The table below lists the elastic constant C44, basal-plane lattice thermal conductivity at 300 K and estimated Vickers hardness of 19 crystals that contain gallium, as calculated with PET-MAD-S 1.6 in UPET 0.3.1.

\begin{tabular}{lrrrr}
\hline
crystal & structure & C44 (GPa) & basal-plane lattice thermal conductivity at 300 K (W/(m K)) & estimated Vickers hardness (GPa) \\
\hline
Al4GaN5 & I-4 & 186 & 101 & 19.3 \\
GaInSbAs & P3m1 & 23 & 10 & 4.3 \\
Ga2InP3 & P3m1 & 37 & 41 & 6.3 \\
AlGa5As2P4 & P3m1 & 38 & 33 & 6.9 \\
GaInN2 & P3m1 & 63 & 85 & 11.2 \\
AlGa2N3 & I-4m2 & 170 & 134 & 17.8 \\
GaB2P3 & I-4m2 & 128 & 112 & 15.8 \\
Ga5Sb3P2 & R3m & 32 & 19 & 5.3 \\
Ga2InSb2As & I-4m2 & 36 & 12 & 4.2 \\
Al2GaP3 & P3m1 & 42 & 58 & 7.2 \\
Al3Ga3AsP5 & P3m1 & 39 & 50 & 7.1 \\
GaIn6As7 & R3m & 22 & 15 & 3.9 \\
GaIn5Sb6 & P3m1 & 17 & 10 & 3.2 \\
Al2GaInSb4 & P-4m2 & 32 & 17 & 3.7 \\
Al2GaInSb4 & P3m1 & 20 & 18 & 3.9 \\
GaAlAs2 & P3m1 & 32 & 36 & 6.1 \\
Al2GaSbAs2 & P3m1 & 32 & 29 & 5.3 \\
Ga2InAsP2 & I-4m2 & 51 & 33 & 5.9 \\
Al4GaSb5 & I-4 & 35 & 33 & 4.0 \\
\hline
\end{tabular}

For the 3 crystals that contain nitrogen, the mean basal-plane lattice thermal conductivity at 300 K is 107 W/(m K). For the remaining crystals it is 33 W/(m K). As a rule, the crystals with the higher basal-plane lattice thermal conductivity at 300 K are also those with the higher estimated Vickers hardness. This does not hold for Al2GaInSb4 (P-4m2) and GaInSbAs. The basal-plane lattice thermal conductivity at 300 K of Al2GaInSb4 (P-4m2) is higher (17 W/(m K) against 10 W/(m K)), but its estimated Vickers hardness is lower (3.7 GPa against 4.3 GPa).